Crystals of space group P3m1 and their computed maximum zone-centre phonon frequency without LO shift, transverse speed of sound and c-axis Drude plasma energy

We calculated maximum zone-centre phonon frequency without LO shift, transverse speed of sound and c-axis Drude plasma energy for 13 crystals of space group P3m1. The method was r2SCAN, and the program was the unnamed code.

| crystal | max. phonon at Γ, no LO shift (cm⁻¹) | transverse speed of sound (km/s) | c-axis Drude plasma energy (eV) |
|---|---|---|---|
| AgPt2Ru | 214 | 2.02 | 3.82 |
| TiCuAg | 239 | 1.81 | 3.18 |
| AlCuAgIr | 383 | 2.43 | 5.91 |
| AlCuAg | 292 | 2.27 | 8.23 |
| AlCuIr2 | 346 | 2.88 | 3.72 |
| Ag2RhIr | 221 | 2.20 | 4.83 |
| TiWN | 596 | 3.53 | 5.85 |
| Al3CuAg | 340 | 2.76 | 5.67 |
| AgPdSnSb | 180 | 1.64 | 5.10 |
| TaNbSi | 429 | 2.07 | 4.09 |
| GaCuAg | 203 | 1.68 | 8.33 |
| Pt2RhIr | 222 | 2.23 | 5.22 |
| ZrNbSi | 402 | 2.64 | 3.25 |

Of all entries, TiWN has the highest maximum zone-centre phonon frequency without LO shift (596 cm⁻¹). AgPdSnSb has the lowest (180 cm⁻¹). The transverse speed of sound and the maximum zone-centre phonon frequency without LO shift tend to rise together. Al3CuAg and TaNbSi go against the tendency. The transverse speed of sound is higher for Al3CuAg, at 2.76 km/s against 2.07 km/s. Its maximum zone-centre phonon frequency without LO shift is still lower, at 340 cm⁻¹ against 429 cm⁻¹. Averaged over the 8 crystals that contain silver, the maximum zone-centre phonon frequency without LO shift is 259 cm⁻¹. The remaining crystals give 399 cm⁻¹.